For 10 crystals that contain arsenic, the table gives the mean nearest-neighbour distance, minimum direct gap and density as obtained from r2SCAN+D3(BJ) calculations carried out with the unnamed code.

| crystal | mean nearest-neighbour distance (Å) | minimum direct gap (eV) | density (g/cm³) |
|---|---|---|---|
| BiAsTe3 (C2/m) | 2.91 | 0.3 | 6.92 |
| As2Te2S (R-3m) | 2.75 | 0.8 | 5.70 |
| In2AsP (P-4m2) | 2.58 | 0.6 | 5.21 |
| In2AsP (R3m) | 2.57 | 0.5 | 5.21 |
| As3PSe6 (Pm) | 2.42 | 0.3 | 5.13 |
| GeAsSe (Pnna) | 2.39 | 2.0 | 4.88 |
| LiAsBr4 (C2/m) | 2.65 | 2.4 | 4.21 |
| Al2AsP (R3m) | 2.39 | 2.6 | 3.10 |
| K4CdAsP (R3m) | 2.93 | 1.2 | 2.45 |
| AsH2C8SF3 (P-1) | 1.35 | 1.6 | 2.31 |

There is a general tendency in the table for the minimum direct gap to be smaller when the density is higher. As2Te2S and As3PSe6 go against this trend. As2Te2S has the higher density of the two (5.70 g/cm³ against 5.13 g/cm³), yet its minimum direct gap, 0.8 eV, is larger than that of As3PSe6, 0.3 eV.